In this table, 14 crystals that contain palladium appear with their mean nearest-neighbour distance, formation energy and density. None of the numbers were measured. All were calculated with PBE in GPAW.

| crystal | mean nearest-neighbour distance (Å) | formation energy (eV/atom) | density (g/cm³) |
|---|---|---|---|
| LiY3Ag2Pd2 (R-3m) | 2.8382 | −0.2526 | 6.2 |
| LaGa6Pd (P4/mmm) | 2.6558 | −0.5319 | 7.0 |
| NiPd (P-3m1) | 2.5560 | 0.0840 | 10.3 |
| SrCePdO4 (I4mm) | 2.1032 | −2.0802 | 6.4 |
| CuPd2Rh3 (P-62m) | 2.6975 | 0.1103 | 11.3 |
| Ti2Pd (I4/mmm) | 2.7494 | −0.4447 | 6.9 |
| InCuAgPd (F-43m) | 2.7811 | −0.1663 | 9.8 |
| Cu2AuPdSn4 (Pmm2) | 2.7096 | −0.1714 | 9.0 |
| Pd3Bi2Se2 (C2/m) | 2.5934 | −0.3547 | 9.4 |
| CoPd3Te2Se2 (P3m1) | 2.6522 | −0.2294 | 8.5 |
| Li2Pd (P6/mmm) | 2.5441 | −0.3721 | 4.7 |
| Fe4Co3Pd (Cmmm) | 2.4815 | −0.0100 | 8.6 |
| Ga6AgPd (P4/mmm) | 2.6298 | −0.1026 | 6.9 |
| PdTe2 (Pa-3) | 2.7599 | −0.2910 | 8.1 |

Across the table, a higher density is mostly found in crystals whose formation energy is higher. Against this tendency, Ga6AgPd has a higher formation energy than Pd3Bi2Se2 (−0.1026 eV/atom against −0.3547 eV/atom) but a lower density (6.9 g/cm³ against 9.4 g/cm³). The highest formation energy in the table belongs to CuPd2Rh3, at 0.1103 eV/atom, and the lowest to SrCePdO4, at −2.0802 eV/atom.